This table covers 12 crystals that contain palladium. It shows the formation energy and volume per atom of each. The values were computed with SevenNet-l3i5, using SevenNet.

| crystal | structure | formation energy (eV/atom) | volume per atom (Å³) |
|---|---|---|---|
| CdPd | P4/mmm | -0.4089 | 17.620 |
| PdPtSiGe | Pmn2_1 | -0.5745 | 16.083 |
| Pd3PtSi2Ge2 | Pm | -0.5318 | 16.003 |
| PdPt2 | P-3m1 | -0.0216 | 15.615 |
| AlPd6BBi | P-6 | -0.4072 | 15.253 |
| Pd6SiGe2 | P-62m | -0.5831 | 15.121 |
| FeCoPd2 | Pmmm | -0.0254 | 13.418 |
| NiPd | Imma | 0.0461 | 13.406 |
| Ni2Pd | P6_3/mmc | 0.1368 | 12.660 |
| PdO2 | I4_1/amd | -0.1094 | 12.537 |
| CoNi2Pd | P2/m | 0.0941 | 12.171 |
| Co4Pd | Cmcm | 0.0112 | 12.080 |

Crystals with a larger volume per atom mostly have a lower formation energy. This is a tendency, not a strict rule. An exception: CdPd has a volume per atom of 17.620 Å³, above the 15.121 Å³ of Pd6SiGe2. Its formation energy, -0.4089 eV/atom, is higher than the -0.5831 eV/atom of Pd6SiGe2. Compare also Ni2Pd with Co4Pd. The volume per atom is larger for Ni2Pd, at 12.660 Å³ against 12.080 Å³. The formation energy does not follow. For Ni2Pd it is 0.1368 eV/atom, and for Co4Pd it is 0.0112 eV/atom, so it is higher for Ni2Pd. The mean formation energy is -0.5631 eV/atom for the 3 crystals that contain germanium. It is -0.0760 eV/atom for the others. Of all crystals here, Ni2Pd has the highest formation energy. Its value is 0.1368 eV/atom. The lowest formation energy is that of Pd6SiGe2, at -0.5831 eV/atom.